## Computed band gap and static permittivity for crystals of space group I-4

This table brings together 9 crystals of space group I-4 and their band gap and static permittivity. The numbers come from r2SCAN+D4 calculations run in the unnamed code.

| crystal | band gap (eV) | static relative permittivity |
|---|---|---|
| AlAgSiTe4 | 1.4 | 10.34 |
| AlGaTe5 | 1.5 | 20.45 |
| AlGaCu2S4 | 1.8 | 8.70 |
| MgZnAlCuTe4 | 1.9 | 9.32 |
| MgZnGaAgS4 | 2.5 | 7.93 |
| Zn2GaPN4 | 2.9 | 9.79 |
| MgAlGaSe4 | 3.0 | 7.99 |
| AlAgSiS4 | 3.4 | 7.33 |
| LiH2N | 3.9 | 6.18 |

No crystal here goes above the static permittivity of AlGaTe5, which is 20.45, or below that of LiH2N, which is 6.18. The band gap and the static permittivity mostly pull in opposite directions here: a larger band gap usually comes with a lower static permittivity. Not all crystals follow this pattern. The band gap is larger for Zn2GaPN4 (2.9 eV) than for AlGaCu2S4 (1.8 eV), whereas the static permittivity of Zn2GaPN4 (9.79) is higher than that of AlGaCu2S4 (8.70). If we split the table, the 3 crystals that contain tellurium come to a mean static permittivity of 13.37, against 7.99 for all others.

Not all of these crystals are known to be makeable. Calculations like these cannot show that, and some of the crystals exist only on paper.